## Volume per atom and transverse speed of sound computed for crystals of space group P3m1

For 15 crystals of space group P3m1, volume per atom and transverse speed of sound were calculated with PET-MAD-S 1.6 using UPET. The results are given below. Unlike the other quantities, the mean atomic mass requires no calculation of the crystal. It is fixed by the formula.

| crystal | mean atomic mass (u) | volume per atom (Å³) | transverse speed of sound (km/s) |
|---|---|---|---|
| AlGaB2N4 | 21.79 | 8.40 | 5.71 |
| NbSi3C4 | 28.15 | 11.29 | 5.56 |
| WSi3C4 | 39.52 | 10.88 | 4.74 |
| Nb2WCN2 | 68.28 | 10.82 | 4.37 |
| Nb2W2CN3 | 75.94 | 10.63 | 4.06 |
| ZrHfNbN3 | 67.44 | 11.56 | 3.42 |
| GaIn5SbP5 | 76.70 | 26.14 | 2.42 |
| GaInAs2 | 83.60 | 25.67 | 2.42 |
| Zn3Te2Se | 88.39 | 26.57 | 2.16 |
| Sr4AlIn3Sn4 | 99.73 | 30.92 | 2.09 |
| Mg3Zn3Te5Se | 82.17 | 30.02 | 1.97 |
| SnPb2TeS2 | 120.80 | 28.66 | 1.84 |
| YZnAgP2 | 64.82 | 19.38 | 1.77 |
| PdPtPbSb | 157.62 | 21.51 | 1.53 |
| InAuSe2 | 117.43 | 28.08 | 1.22 |

Of all entries, AlGaB2N4 has the highest transverse speed of sound, 5.71 km/s, and InAuSe2 the lowest, 1.22 km/s. In general, where the mean atomic mass is higher, the transverse speed of sound is lower. Compare GaInAs2 (mean atomic mass 83.60 u, transverse speed of sound 2.42 km/s) with YZnAgP2 (mean atomic mass 64.82 u, transverse speed of sound 1.77 km/s). Here the crystal with the higher mean atomic mass has the higher transverse speed of sound. The 4 crystals that contain carbon have a mean transverse speed of sound of 4.68 km/s. The others have a mean of 2.41 km/s.

These results do not establish that all listed crystals can be made, and some of them exist only on paper.